Calculated work function and density of states near the Fermi level of films that contain germanium

Listed below are 16 films that contain germanium. For each, the work function and density of states near the Fermi level were calculated with r2SCAN, using VASP. The structures used here come from an earlier relaxation with PBEsol.

```
crystal	crystal structure	film	work function (eV)	DOS within 0.2 eV of the Fermi level (states/eV per atom)
SrPd2Ge2(100)	I4/mmm	4.4 Å	3.7	0.602
BaIn2SiGe(100)	I4mm	9.2 Å	3.7	0.459
LaNi2Ge2(100)	I4/mmm	6.2 Å	3.8	0.645
TiSiGe(010)	P2_1/c	4.9 Å	3.9	0.578
LaPd2Ge2(100)	I4/mmm	4.3 Å	4.1	0.742
TiTaSi2Ge2(110)	F222	8.4 Å	4.2	0.551
GeSb2Te4(10-11)	R-3m	11.0 Å	4.4	0.231
WSiGe(001)	Cmcm	9.2 Å	4.4	0.561
PdGe(001)	Pnma	6.2 Å	4.4	0.449
Ni2SiGe(010)	Pmc2_1	5.6 Å	4.5	0.616
NiGe(110)	Pnma	8.7 Å	4.6	0.431
NiPdGe(100)	P4/nmm	5.4 Å	4.6	0.489
GeSn2Pb3(010)	Imm2	7.0 Å	4.6	0.550
Ru2SiGe(110)	P4/mmm	4.2 Å	4.8	0.709
Ni4SiGe(100)	Pmn2_1	5.6 Å	4.9	0.630
RuGeO4(010)	Cmmm	12.7 Å	6.5	0.490
```

Among these crystals, the density of states near the Fermi level is highest for LaPd2Ge2(100) (0.742 states/eV per atom). It is lowest for GeSb2Te4(10-11) (0.231 states/eV per atom). The work function varies without a clear pattern when the crystals are compared by density of states near the Fermi level.